## Computed mean nearest-neighbour distance and density of states near the Fermi level for crystals of space group I4/mmm that contain sulfur

The table lists the mean nearest-neighbour distance and density of states near the Fermi level of 11 crystals of space group I4/mmm that contain sulfur, calculated with PBEsol in VASP 6.6.1.

| crystal | mean nearest-neighbour distance (Å) | DOS within 0.2 eV of the Fermi level (states/eV per atom) |
|---|---|---|
| YCu2PS2 | 2.443 | 0.9 |
| Cu2BiPS2 | 2.441 | 0.8 |
| V2S5 | 2.179 | 0.7 |
| Sr2PtS2O2 | 2.342 | 0.6 |
| Ca2Fe2S2OF2 | 2.233 | 0.5 |
| Nb2S5 | 2.313 | 0.4 |
| CdCu2S2 | 2.485 | 0.4 |
| Mg4CuS5 | 2.504 | 0.3 |
| BeCu2S2 | 2.457 | 0.3 |
| La2CuS4 | 2.529 | 0.2 |
| Zr2HfS6 | 2.668 | 0.2 |

Crystals with a higher density of states near the Fermi level mostly had a smaller mean nearest-neighbour distance. YCu2PS2 (density of states near the Fermi level 0.9 states/eV per atom, mean nearest-neighbour distance 2.443 Å) and Ca2Fe2S2OF2 (density of states near the Fermi level 0.5 states/eV per atom, mean nearest-neighbour distance 2.233 Å) did not fit: the crystal with the higher density of states near the Fermi level had the larger mean nearest-neighbour distance.